For 12 single layers that contain bromine, the electron affinity, net spin moment per atom and band gap were calculated with r2SCAN in VASP. The results are listed in the table below.

```
crystal   electron affinity (eV)  net moment per atom (μB)  band gap (eV)
CoBr2                      5.209                     1.000           1.51
CrGaBr6                    4.858                     0.375           2.31
MnBr2                      3.880                     1.667           2.68
CrFeBr6                    5.891                     0.250           1.20
Zn3CoBr8                   5.274                     0.250           1.70
CuBrCl                     6.128                     0.333           0.58
NiBr2                      4.896                     0.667           1.78
Zn3NiBr8                   5.049                     0.167           2.04
CoBrCl                     5.286                     1.000           1.43
ZnCo3Br8                   5.246                     0.750           1.53
ZnCoBr4                    5.279                     0.500           1.55
CrBr3                      4.856                     0.750           2.14
```

Of the crystals listed, CuBrCl has the largest electron affinity, 6.128 eV, and MnBr2 has the smallest, 3.880 eV. There is a general tendency for the band gap to be smaller where the electron affinity is larger. Zn3CoBr8 and CoBr2 run against this tendency. Although the electron affinity of Zn3CoBr8 is larger, 5.274 eV as against 5.209 eV, its band gap (1.70 eV) is larger than that of CoBr2 (1.51 eV).